For 6 crystals that contain iron, the density of states near the Fermi level, degree of spin polarisation near the Fermi level and maximum atomic spin moment were calculated with PBE+D2 using Quantum ESPRESSO 7.5. The values are given below. All structures were relaxed with PBE before these calculations were carried out. The mean atomic mass in the table is not a result of the calculations but follows directly from the formula.

| crystal | mean atomic mass (u) | DOS within 0.2 eV of the Fermi level (states/eV per atom) | degree of spin polarisation (%) | max. spin moment of an atom (μB) |
|---|---|---|---|---|
| Fe3Pd5 (Pmm2) | 87.5 | 0.80 | 64 | 3.11 |
| CrFeBP (Pmn2_1) | 37.4 | 0.57 | 34 | 1.15 |
| Ti2MnFe (P4/mmm) | 51.6 | 0.62 | 46 | 0.76 |
| FeCoNiPd (Pmmm) | 70.0 | 0.78 | 61 | 2.97 |
| Fe3Ni5 (Pmm2) | 57.6 | 0.99 | 66 | 2.73 |
| FeGe (P2_13) | 64.2 | 0.88 | 71 | 1.20 |

In terms of maximum atomic spin moment, Fe3Pd5 comes out on top with 3.11 μB, and Ti2MnFe at the bottom with 0.76 μB. Where a crystal has a larger maximum atomic spin moment than another, its mean atomic mass is in most cases higher as well. A counterexample is given by CrFeBP and Ti2MnFe. Although CrFeBP has the larger maximum atomic spin moment (1.15 μB against 0.76 μB), a lower mean atomic mass is obtained for it (37.4 u against 51.6 u).